# Films that contain oxygen and their calculated surface energy, mean nearest-neighbour distance and ionisation energy

For this part of the work we calculated the surface energy, mean nearest-neighbour distance and ionisation energy of 13 films that contain oxygen, using PBEsol as implemented in VASP, and the results are collected in the table below.

\begin{tabular}{lrrrrr}
\hline
crystal & crystal structure & film & surface energy (J/m²) & mean nearest-neighbour distance (Å) & ionisation energy (eV) \\
\hline
HfO2(001) & rutile & 8.0 Å & 2.17 & 1.9874 & 5.3 \\
SiGeN2O(010) & Cc & 8.5 Å & 1.91 & 1.6854 & 6.6 \\
TiGe2O6(001) & C2 & 5.8 Å & 1.44 & 1.7209 & 7.3 \\
SnO2(100) & rutile & 11.9 Å & 1.29 & 2.0448 & 8.0 \\
In2O3(0001) & R-3c & 12.1 Å & 1.23 & 2.0907 & 6.4 \\
LiGaO2(001) & I4\_1/amd & 4.3 Å & 1.18 & 1.9911 & 5.8 \\
Ga2CuAgO4(11-20) & P-6m2 & 7.5 Å & 1.07 & 1.9013 & 4.8 \\
TiO2(001) & Pnma & 18.1 Å & 0.78 & 1.8315 & 6.7 \\
CaO(001) & rock salt & 9.6 Å & 0.72 & 2.3379 & 4.1 \\
CaMgO4(001) & P2\_1/c & 7.7 Å & 0.70 & 1.7243 & 4.6 \\
Ag2O(111) & Pn-3m & 10.9 Å & 0.60 & 2.0397 & 5.0 \\
GeTe2O6(010) & P2\_1/c & 6.9 Å & 0.49 & 1.9087 & 6.7 \\
KBrO3(11-20) & R3m & 5.9 Å & 0.16 & 1.8849 & 6.7 \\
\hline
\end{tabular}

No consistent trend links the ionisation energy to the surface energy across these crystals. The surface energy ranges from 0.16 J/m² for KBrO3(11-20) up to 2.17 J/m² for HfO2(001).